Computed maximum gap near the Fermi level and outward shift of the neighbours of selected point defects in crystals that contain tin

We calculated the maximum gap near the Fermi level and outward shift of the neighbours of 8 point defects in crystals that contain tin with LDA, using CP2K. The table shows the results.

```
crystal    crystal structure                                                                        defect  max. gap near the Fermi level (eV)  mean outward shift of neighbours (Å)
Sn2I3Br                 P3m1                                            I-on-Br antisite, cell of 24 atoms                                1.48                                   0.1
Al2CdSnO6              P-3m1                                    O vacancy (next to 1 Al), cell of 29 atoms                                1.47                                   0.5
MgSn3O4                 I4mm                             Mg-on-Sn antisite (site 2 of 2), cell of 32 atoms                                1.39                                   0.1
SnO                        –                                            O vacancy, sheet, cell of 35 atoms                                1.33                                  -0.1
SnS2               CdI2 type  S-on-Sn antisite, −2.4% biaxial strain in the (0001) plane, cell of 27 atoms                                1.17                                  -0.1
SnSeS                    R3m                             Se-on-Sn antisite (site 2 of 2), cell of 24 atoms                                0.33                                   0.0
TiSnS4                  P3m1                                                  Sn vacancy, cell of 23 atoms                                0.33                                  -0.1
Si3Sn                     R3                             Si-on-Sn antisite (site 3 of 3), cell of 24 atoms                                0.26                                  -0.2
```

Crystals with a larger maximum gap near the Fermi level mostly have a larger outward shift of the neighbours as well. The O vacancy in SnO and the Se-on-Sn antisite in SnSeS break the pattern. The maximum gap near the Fermi level is 1.33 eV for the O vacancy in SnO and 0.33 eV for the Se-on-Sn antisite in SnSeS, yet the outward shift of the neighbours of the O vacancy in SnO, -0.1 Å, is smaller than the 0.0 Å of the Se-on-Sn antisite in SnSeS. The maximum gap near the Fermi level is almost equal for the I-on-Br antisite in Sn2I3Br and the O vacancy in Al2CdSnO6, at 1.48 eV and 1.47 eV, while the outward shift of the neighbours differs clearly, at 0.1 Å and 0.5 Å.